This table contains 12 crystals of two elements with their effective electron mass and minimum direct gap, calculated with PBE in FLEUR. All structures had been relaxed beforehand using PBEsol. Mean atomic mass is derived from the formula, not from the calculations.

| crystal | electron mass (mₑ) | minimum direct gap (eV) | mean atomic mass (u) |
|---|---|---|---|
| GaP (zinc blende) | 0.32 | 1.9 | 50.35 |
| FeS2 (Pa-3) | 0.34 | 0.4 | 39.99 |
| SiGe (P-3m1) | 0.22 | 0.6 | 50.36 |
| ZnS (wurtzite) | 0.18 | 2.3 | 48.72 |
| BeTe (zinc blende) | 0.36 | 3.6 | 68.31 |
| SrTe (rock salt) | 0.34 | 2.4 | 107.61 |
| SrCl2 (fluorite) | 0.39 | 5.5 | 52.84 |
| CsBr (CsCl type) | 0.30 | 4.6 | 106.41 |
| K2S (antifluorite) | 0.36 | 2.7 | 36.75 |
| CdSe (zinc blende) | 0.06 | 0.6 | 95.69 |
| TlI (CsCl type) | 0.28 | 1.9 | 165.64 |
| GaF3 (R-3c) | 0.51 | 5.1 | 31.68 |

The largest minimum direct gap in the table is that of SrCl2 (5.5 eV), the smallest that of FeS2 (0.4 eV). In most cases, the larger the minimum direct gap, the larger the effective electron mass. One exception: minimum direct gap is 2.3 eV for ZnS and 0.4 eV for FeS2, while effective electron mass is 0.18 mₑ for ZnS and 0.34 mₑ for FeS2, so the effective electron mass of ZnS is smaller despite its larger minimum direct gap.